Overview of the volume per atom and density of crystals of three elements

For 8 crystals of three elements, I calculated the volume per atom and density with PET-OMAD-S as implemented in UPET 0.3.1. The results are collected in the following table. The column with the mean atomic mass is determined by the formula of each crystal rather than by the calculations.

```json
[
  {"crystal": "Sc3InN4 (Pmm2)", "volume per atom (Å³)": 13.5, "density (g/cm³)": 4.699, "mean atomic mass (u)": 38.2},
  {"crystal": "V4P2C (P-62m)", "volume per atom (Å³)": 11.5, "density (g/cm³)": 5.751, "mean atomic mass (u)": 39.7},
  {"crystal": "Al3InP4 (Pm)", "volume per atom (Å³)": 21.6, "density (g/cm³)": 3.072, "mean atomic mass (u)": 40.0},
  {"crystal": "CuBSe2 (I-42d)", "volume per atom (Å³)": 16.5, "density (g/cm³)": 5.829, "mean atomic mass (u)": 58.1},
  {"crystal": "Ta3WO8 (Cmmm)", "volume per atom (Å³)": 11.5, "density (g/cm³)": 10.280, "mean atomic mass (u)": 71.2},
  {"crystal": "La2CdSi (Amm2)", "volume per atom (Å³)": 27.6, "density (g/cm³)": 6.281, "mean atomic mass (u)": 104.6},
  {"crystal": "Cd2HgSe3 (P3m1)", "volume per atom (Å³)": 28.4, "density (g/cm³)": 6.464, "mean atomic mass (u)": 110.4},
  {"crystal": "CdPb3Te4 (Imma)", "volume per atom (Å³)": 31.9, "density (g/cm³)": 8.109, "mean atomic mass (u)": 155.6}
]
```

In general, the volume per atom is larger where the mean atomic mass is higher, though not in every case. The tendency does not hold for Ta3WO8 and Al3InP4. The mean atomic mass of Ta3WO8 is higher (71.2 u, against 40.0 u for Al3InP4). Its volume per atom is smaller (11.5 Å³, against 21.6 Å³). I find a mean volume per atom of 29.3 Å³ for the 3 crystals that contain cadmium, and 14.9 Å³ for the rest.